**Calculated ionisation energy, electron affinity and band gap of films that contain tin**

Listed here are ionisation energy, electron affinity and band gap for 9 films that contain tin. They were obtained from calculations with the unnamed plane-wave code at the r2SCAN level.

| crystal | crystal structure | film | ionisation energy (eV) | electron affinity (eV) | band gap (eV) |
|---|---|---|---|---|---|
| Ba6Sn3Pb3Se4O14(100) | – | 9 Å, Se at the surface | 6.5 | 6.29 | 0.168 |
| SnPb4Te2S3(010) | I4mm | 12.5 Å | 3.9 | 3.30 | 0.648 |
| Ba2SnPbO6(100) | – | 9 Å, O at the surface | 6.1 | 5.24 | 0.871 |
| Si2Sn(101) | I4_1/amd | 8.0 Å, H-capped | 4.6 | 3.61 | 0.964 |
| SrSnS3(010) | Pnma | 7.7 Å | 5.8 | 4.19 | 1.651 |
| CdSnO3(11-20) | R-3 | 8.2 Å | 7.1 | 5.36 | 1.707 |
| Si2Ge3Sn(11-20) | P3m1 | 6.0 Å, H-capped | 4.8 | 3.12 | 1.708 |
| Si2GeSn(11-20) | R3m | 6.2 Å, H-capped | 4.9 | 3.14 | 1.718 |
| Si3Sn(11-20) | P3m1 | 6.0 Å, H-capped | 5.3 | 2.96 | 2.303 |

There is a tendency for the band gap to be smaller in crystals whose electron affinity is larger, with some exceptions. CdSnO3(11-20) and SnPb4Te2S3(010) do not follow this tendency. CdSnO3(11-20) has the larger electron affinity (5.36 eV against 3.30 eV), but its band gap (1.707 eV) is larger than that of SnPb4Te2S3(010) (0.648 eV).